Comparison of minimum direct gap, refractive index and static permittivity across crystals that contain iodine

The table lists the minimum direct gap, refractive index and static permittivity of 10 crystals that contain iodine, calculated with r2SCAN in the unnamed code.

```
crystal	minimum direct gap (eV)	long-wavelength refractive index	static relative permittivity
K2ICl (P4/mmm)	4.9	1.6	10
RbI (rock salt)	4.5	1.6	5
Rb2IBrO6 (R3m)	3.8	1.7	7
BaIF (P4/nmm)	4.5	1.9	9
InI3O9 (P6_3)	4.1	1.9	7
CaI2 (Pnnm)	4.0	1.9	7
AlI3O9 (P6_3)	4.1	1.9	8
GaI3O9 (P6_3)	4.0	2.0	8
AcI3 (P6_3/m)	3.3	2.1	9
AgI (zinc blende)	1.8	2.2	7
```

At the two ends of the range in minimum direct gap stand K2ICl, with 4.9 eV, and AgI, with 1.8 eV. The refractive index and the minimum direct gap broadly move in opposite directions across the table. BaIF and Rb2IBrO6 depart from this. BaIF has the higher refractive index (1.9 against 1.7), yet its minimum direct gap is larger (4.5 eV against 3.8 eV). The series AlI3O9 4.1 eV, GaI3O9 4.0 eV, InI3O9 4.1 eV shows no steady trend in minimum direct gap down the group.